Calculated density of states near the Fermi level, volume per atom and density for crystals that contain arsenic

We calculated the density of states near the Fermi level, volume per atom and density of 7 crystals that contain arsenic with rMS-RPBEl in VASP. The table gives the values. No calculation was needed for the mean atomic mass, which followed from the formula.

| crystal | DOS within 0.2 eV of the Fermi level (states/eV per atom) | mean atomic mass (u) | volume per atom (Å³) | density (g/cm³) |
|---|---|---|---|---|
| AsTe2 (CdI2 type) | 0.6 | 110.0 | 27.439 | 6.66 |
| SiSnAs2 (I-42d) | 0.1 | 74.2 | 24.124 | 5.10 |
| YAs (CsCl type) | 0.5 | 81.9 | 23.008 | 5.91 |
| CaCuAs (I4_1md) | 0.3 | 59.5 | 20.703 | 4.77 |
| CaCuAs (P6_3/mmc) | 0.1 | 59.5 | 20.493 | 4.82 |
| CaCuAs (P4/nmm) | 0.1 | 59.5 | 19.902 | 4.97 |
| Cu3AsS4 (P-43m) | 0.3 | 49.2 | 18.607 | 4.39 |

The volume per atom ranged from 18.607 Å³ for Cu3AsS4 to 27.439 Å³ for AsTe2, so these two crystals had the smallest and the largest volume per atom in the set. The mean atomic mass and the volume per atom mostly rose together: crystals with a higher mean atomic mass generally showed a larger volume per atom. Against this tendency, YAs had a higher mean atomic mass than SiSnAs2 (81.9 u against 74.2 u) but a volume per atom that was smaller (23.008 Å³ against 24.124 Å³). Among the crystals in the table, 4 contain copper. Their mean volume per atom came to 19.926 Å³, while the remaining crystals averaged 24.857 Å³.